The table below lists the distance to the site's neighbours and change in volume per atom of 8 point defects in crystals that contain germanium. All values were calculated with r2SCAN in GPAW.

| crystal | crystal structure | defect | mean distance to neighbours (Å) | change in volume (%) |
|---|---|---|---|---|
| Si2GeSnO8 | Pm | 12.5% F | 2.186 | 13.400 |
| Si7Ge | Pm | Ga-doped, cell of 32 atoms | 2.404 | 0.078 |
| Ge | P6_3/mmc | 3.12% Ga | 2.438 | 0.025 |
| Si3Ge5 | P3m1 | 10% Sb | 2.627 | 3.711 |
| Si3GeSnC3 | P3m1 | Sb-doped, cell of 32 atoms | 2.660 | 0.084 |
| W2Si3Ge | Cm | 25% Ga | 2.661 | 0.040 |
| RuGe | CsCl type | Au-doped, cell of 32 atoms | 2.717 | 1.804 |
| Si2GeSn | P3m1 | 25% Bi | 2.758 | 2.507 |

The largest change in volume per atom belongs to Si2GeSnO8 with 12.5% F (13.400 %), and the smallest to Ge with 3.12% Ga (0.025 %). In this table, the change in volume per atom and the distance to the site's neighbours are not related in any clear way. If you take only the 3 crystals that contain tin, their change in volume per atom averages 5.330 %, compared with 1.132 % for the rest.